We calculate the minimum direct gap and ionisation energy of 15 films with (001) faces with PW91 in SIESTA, and the following table reports the results. All structures enter these calculations after a prior relaxation with PBEsol.

| crystal | crystal structure | film | minimum direct gap (eV) | ionisation energy (eV) |
|---|---|---|---|---|
| NaClO4(001) | Cmcm | 10.7 Å | 6.1 | 7.3 |
| SiGeO4(001) | P2_1/c | 9.4 Å | 2.4 | 7.1 |
| YNbO4(001) | P2/c | 10.5 Å | 3.5 | 7.1 |
| Al2Si2O7(001) | – | 9 Å, Al at the surface | 4.9 | 7.0 |
| AlGaSi2O7(001) | – | 9 Å, Ga at the surface | 4.2 | 6.8 |
| TiO2(001) | C2/m | 18.8 Å | 2.8 | 6.8 |
| LiAlO2(001) | P4_12_12 | 6.3 Å | 3.9 | 6.4 |
| MgGeO3(001) | C2/c | 7.6 Å | 1.9 | 6.4 |
| Pb2P2S7(001) | C2 | 7.3 Å | 2.2 | 5.8 |
| K3SbS4(001) | I-43m | 15.3 Å | 2.2 | 5.5 |
| HfSO(001) | P2_13 | 11.3 Å | 2.2 | 5.1 |
| AlInSi2O7(001) | – | 9 Å, In at the surface | 2.2 | 5.0 |
| OsSe2(001) | Pa-3 | 5.9 Å | 0.2 | 4.8 |
| ScAlSi2O7(001) | – | 9 Å, Sc at the surface | 2.7 | 3.1 |
| ScN(001) | rock salt | 4.5 Å | 0.5 | 3.1 |

The table shows a general tendency for the ionisation energy to rise as the minimum direct gap rises. ScAlSi2O7(001) and MgGeO3(001) depart from the trend. With a minimum direct gap of 2.7 eV, ScAlSi2O7(001) exceeds MgGeO3(001) (1.9 eV), yet the ionisation energy of ScAlSi2O7(001), 3.1 eV, is lower than that of MgGeO3(001), 6.4 eV. A comparison of LiAlO2(001) with SiGeO4(001) gives one more exception. The minimum direct gap is larger for LiAlO2(001) (3.9 eV) than for SiGeO4(001) (2.4 eV), but the ionisation energy is lower for LiAlO2(001) (6.4 eV) than for SiGeO4(001) (7.1 eV).